Calculated refractive index, density and band gap of crystals that contain chlorine

Below are 7 crystals that contain chlorine. Their refractive index, density and band gap come from calculations with r2SCAN+D3(BJ)-ATM in the unnamed code. The mean atomic mass is not a calculated result. It follows from the formula.

\begin{tabular}{lrrrrr}
\hline
crystal & structure & mean atomic mass (u) & long-wavelength refractive index & density (g/cm³) & band gap (eV) \\
\hline
LiCl & rock salt & 21 & 1.691 & 2.2 & 7.4 \\
Li4Cl3F & Pm-3m & 19 & 1.630 & 2.2 & 6.6 \\
Li2ClF & P4/mmm & 17 & 1.567 & 2.2 & 7.3 \\
Li4ClF3 & Pm-3m & 15 & 1.497 & 2.4 & 8.6 \\
SbI3Cl8 & P-1 & 66 & 2.006 & 3.4 & 1.4 \\
CdCl2 & R-3m & 61 & 1.800 & 4.1 & 4.2 \\
LaBr2Cl & Pm & 84 & 1.999 & 4.7 & 3.7 \\
\hline
\end{tabular}

In most cases, a higher mean atomic mass goes with a higher refractive index. There may be exceptions. Compare LaBr2Cl with SbI3Cl8. The mean atomic mass is higher for LaBr2Cl (84 u) than for SbI3Cl8 (66 u). But the refractive index of LaBr2Cl (1.999) is lower than that of SbI3Cl8 (2.006).